What follows are calculated band gaps for 6 crystals that contain cerium. I did the calculations in VASP 6.6.1 at the RPBE level. All structures had been relaxed with PBEsol first, and I used them as they were. The mean atomic mass I list is simply worked out from the formula of each crystal.

\begin{tabular}{lrr}
\hline
crystal & mean atomic mass (u) & band gap (eV) \\
\hline
LaCeCu2Sn2 (P-6m2) & 107.3 & 0.00 \\
LaCeRu2Sn2 (P-6m2) & 119.8 & 0.00 \\
Ca3Ce3CdPb (R-3m) & 107.5 & 0.00 \\
Ce3ZrO8 (Pm-3m) & 53.3 & 1.95 \\
CeO2 (fluorite) & 57.4 & 1.98 \\
CeZr3O8 (Pm-3m) & 45.1 & 2.15 \\
\hline
\end{tabular}

The 3 crystals that contain oxygen have a mean band gap of 2.03 eV. For the others it is 0.00 eV. As far as I can see, band gap tends to drop as mean atomic mass rises in this set. Compare CeO2 with Ce3ZrO8. The mean atomic mass of CeO2 is 57.4 u, that of Ce3ZrO8 53.3 u, but the band gap of CeO2, 1.98 eV, is larger than that of Ce3ZrO8, 1.95 eV.